Calculated with MACE-MPA-0 in MACE 0.3.16, the change in volume per atom and substitution energy of 15 point defects in crystals that contain molybdenum are listed here.

```
crystal     crystal structure                      defect  change in volume (%)  substitution energy (eV)
WMo2                   I4/mmm  Nb-doped, cell of 27 atoms                   0.6                      -0.5
Al10WMo                  P312  In-doped, cell of 36 atoms                   1.2                       1.1
WMoSi2Ge2                Amm2  Mn-doped, cell of 36 atoms                  -0.9                       0.3
Mo                        bcc  Cr-doped, cell of 32 atoms                  -0.6                       0.3
AlMoB                    Cmcm   N-doped, cell of 30 atoms                   1.1                       2.6
CoMoGe                  P-62m  Si-doped, cell of 27 atoms                  -0.7                      -0.9
HfMoC2                  P-3m1  Na-doped, cell of 36 atoms                   0.0                       3.6
V5Mo                    P-3m1  Hf-doped, cell of 36 atoms                   1.8                       1.1
HfMoCN                   P3m1  Zr-doped, cell of 36 atoms                   0.2                       0.2
TiAl4Ag2Mo             P4/mmm  Ta-doped, cell of 32 atoms                   1.0                       0.5
WMo2C3                  P-6m2  Hf-doped, cell of 24 atoms                   2.1                       0.0
TaWMo2                Heusler  Ag-doped, cell of 32 atoms                   0.2                       2.0
TiMo                CsCl type  Ta-doped, cell of 32 atoms                   0.6                       0.3
ScTaMo4                 F-43m  Ti-doped, cell of 24 atoms                   0.0                       0.1
Al5CuWMo               P4/mmm  Pd-doped, cell of 32 atoms                   1.3                       0.1
```

The table shows no clear tendency connecting change in volume per atom with substitution energy. The 4 crystals that contain aluminium have a mean change in volume per atom of 1.1 %, the others one of 0.3 %.